# Crystals that contain sulfur: effective hole mass and band gap

The table below lists the effective hole mass and band gap of 9 crystals that contain sulfur. All values were calculated with EV93 using VASP. Before these calculations, the structures had been relaxed with another method, HSE06.

\begin{tabular}{lrrr}
\hline
crystal & structure & hole mass (mₑ) & band gap (eV) \\
\hline
ZnIn4As4S & R3m & 0.1 & 0.359 \\
ZnGa4As4S & R3m & 0.2 & 1.073 \\
Sc2TeS2 & Immm & 0.3 & 1.090 \\
ZnAl4As4S & R3m & 0.4 & 1.940 \\
Zn2HgS3 & P1 & 0.6 & 1.176 \\
AlGaAg2S4 & P222\_1 & 0.9 & 2.107 \\
AlGaAg2S4 & I-4 & 0.9 & 2.149 \\
Li2SeC2SN2 & P1 & 1.7 & 4.459 \\
Sc4ZnAs4S & R3m & 2.4 & 1.612 \\
\hline
\end{tabular}

There is a tendency in the table for the band gap to be larger where the effective hole mass is larger. The tendency is not without exceptions. Compare Sc4ZnAs4S with AlGaAg2S4 (I-4): the effective hole mass of Sc4ZnAs4S, 2.4 mₑ, is larger than the 0.9 mₑ of AlGaAg2S4 (I-4), and yet the band gap of Sc4ZnAs4S, 1.612 eV, is smaller than that of AlGaAg2S4 (I-4), 2.149 eV. Among the crystals in the table, Sc4ZnAs4S has the largest effective hole mass (2.4 mₑ), and ZnIn4As4S has the smallest effective hole mass (0.1 mₑ). A clear trend appears in ZnAl4As4S 0.4 mₑ, ZnGa4As4S 0.2 mₑ, ZnIn4As4S 0.1 mₑ, where only one element changes down a group: the effective hole mass decreases from each crystal to the next.